### Elastic constant C12, basal-plane phonon-limited resistivity at 300 K, shear modulus and electron–phonon coupling constant for a set of crystals of two elements

Listed below are 8 crystals of two elements with their elastic constant C12, basal-plane phonon-limited resistivity at 300 K, shear modulus and electron–phonon coupling constant. These are calculated values, obtained with PBEsol in the unnamed code.

| crystal | structure | C12 (GPa) | basal-plane phonon-limited resistivity at 300 K (μΩ cm) | shear modulus (GPa) | electron–phonon coupling λ |
|---|---|---|---|---|---|
| IrRu5 | R32 | 211 | 8.0 | 214 | 0.4 |
| Pd5Pt3 | R-3m | 194 | 9.4 | 67 | 0.4 |
| TaNb2 | I4/mmm | 144 | 16.7 | 47 | 1.1 |
| Ti5Ir3 | P4/mmm | 201 | 38.2 | 65 | 0.6 |
| WGe2 | I4/mmm | 131 | 43.6 | 146 | 0.4 |
| Mo2N | P-31m | 178 | 45.8 | 138 | 0.9 |
| Zr3C | R-3c | 84 | 85.0 | 63 | 0.8 |
| CuIr2 | I4/mcm | 257 | 163.6 | 54 | 1.6 |

There is a general tendency for the shear modulus to be lower where the electron–phonon coupling constant is larger. An exception can be seen in Mo2N, whose electron–phonon coupling constant (0.9) is larger than that of Ti5Ir3 (0.6), while its shear modulus (138 GPa) is higher than that of Ti5Ir3 (65 GPa). The shear modulus ranges from 47 GPa for TaNb2 to 214 GPa for IrRu5.